**Computed mean nearest-neighbour distance and surface energy in films that contain vanadium**

Calculations with PET-OMat-S, performed in UPET, provide the mean nearest-neighbour distance and surface energy of the 10 films that contain vanadium gathered in the following table.

```
crystal      crystal structure    film  mean nearest-neighbour distance (Å)  surface energy (J/m²)
V8Au(101)               I4/mmm  11.6 Å                                 2.49                    2.4
V3B2(100)               P4/mbm   8.5 Å                                 2.03                    3.8
VNi2(001)                 Immm  11.3 Å                                 2.50                    2.5
VNiP(110)         half-Heusler   3.8 Å                                 2.27                    1.4
V2PC(11-20)           P6_3/mmc   6.1 Å                                 2.10                    2.3
YVO4(001)               I4_1/a   8.3 Å                                 1.84                    0.6
Nb5V2(100)                C2/m   4.6 Å                                 2.49                    2.1
V2Ga5(100)              P4/mbm  13.3 Å                                 2.61                    1.5
VPd3(100)               I4/mmm   3.8 Å                                 2.56                    1.7
V2FeRu(110)             P4/mmm   6.2 Å                                 2.46                    2.4
```

At one end of the range stands V2Ga5(100), with a mean nearest-neighbour distance of 2.61 Å, and at the other YVO4(001), with 1.84 Å. The surface energy does not follow the mean nearest-neighbour distance in any recognizable way across these crystals.